**Computed effective electron mass and mean nearest-neighbour distance for single layers that contain selenium**

The effective electron mass and mean nearest-neighbour distance of 8 single layers that contain selenium were computed with r2SCAN+D3(BJ). GPAW 26.7.0 was used for all runs, and the table shows the results.

```
crystal	electron mass (mₑ)	mean nearest-neighbour distance (Å)
Bi2Te2Se	0.1	3.01
SnSe2	0.3	2.71
MoSeS	0.5	2.44
W2Se3S	0.3	2.47
ZrPtSe2S2	0.4	2.47
Ga2TeSe	0.2	2.50
WTeSe	0.4	2.60
CdSnSe2	0.3	2.62
```

Crystals with a larger effective electron mass mostly have a smaller mean nearest-neighbour distance. WTeSe and W2Se3S break the tendency. With 0.4 mₑ, WTeSe has a larger effective electron mass than W2Se3S, which has 0.3 mₑ. Yet the mean nearest-neighbour distance of WTeSe, 2.60 Å, is larger than that of W2Se3S, 2.47 Å.